For 7 point defects in crystals that contain scandium I calculated the maximum atomic spin moment, maximum gap near the Fermi level and change in volume per atom with r2SCAN, using VASP 6.6.1. The results are in the table.

| crystal | crystal structure | defect | max. spin moment of an atom (μB) | max. gap near the Fermi level (eV) | change in volume (%) |
|---|---|---|---|---|---|
| ScAl3O6 | R3 | Cd-doped, cell of 40 atoms | 0.1 | 5.250 | 0.91 |
| ScAlO3 | R3c | 12.5% Zr | 0.4 | 5.028 | 0.62 |
| Sc2Ti2O7 | C2/m | 25% Mg | 0.1 | 3.883 | -0.71 |
| La3ScO6 | Amm2 | 16.7% F | 0.2 | 3.363 | 2.86 |
| LaScSi2O7 | C2 | 7.14% N | 0.6 | 2.532 | 1.42 |
| ScTaO4 | P2_1 | 12.5% N | 0.5 | 1.591 | 2.17 |
| YScInN3 | I4mm | Si-doped, cell of 30 atoms | 0.2 | 0.276 | 6.37 |

As a rule in this table, a larger maximum gap near the Fermi level goes together with a smaller change in volume per atom. I note Cd-doped ScAl3O6 against Sc2Ti2O7 with 25% Mg as an exception: the maximum gap near the Fermi level is 5.250 eV vs. 3.883 eV, so the maximum gap near the Fermi level of Cd-doped ScAl3O6 is larger, while its change in volume per atom, 0.91 %, is larger than the -0.71 % I get for Sc2Ti2O7 with 25% Mg. I get the largest change in volume per atom for Si-doped YScInN3, at 6.37 %, and the smallest change in volume per atom for Sc2Ti2O7 with 25% Mg, at -0.71 %.